Results for crystals that contain sulfur: effective hole mass, effective electron mass and density

We consider 9 crystals that contain sulfur. Their effective hole mass, effective electron mass and density were computed in VASP at the PBEsol level and are listed below.

| crystal | hole mass (mₑ) | electron mass (mₑ) | density (g/cm³) |
|---|---|---|---|
| Yb2SO (P4/mmm) | 0.47 | 0.31 | 9.339 |
| CdPbS2 (R-3m) | 0.48 | 0.23 | 7.059 |
| SrAgSF (P4/nmm) | 0.74 | 0.32 | 5.629 |
| Zn5Te4S (R3m) | 0.19 | 0.11 | 5.519 |
| Zn8Te4Se3S (I-4m2) | 0.19 | 0.10 | 5.477 |
| La2TeS2 (I4/mmm) | 0.34 | 0.38 | 5.380 |
| Ag3PS3 (R3c) | 0.52 | 0.44 | 5.343 |
| Mg2CdSe2S (Cmc2_1) | 0.47 | 0.18 | 3.797 |
| Mg3Cd3SeS5 (Cm) | 0.47 | 0.18 | 3.709 |

The density spans a range from 3.709 g/cm³ for Mg3Cd3SeS5 to 9.339 g/cm³ for Yb2SO. No clear connection between the density and the effective hole mass can be seen here.

These calculations cannot tell us whether every crystal listed can be made. Some are known only on paper.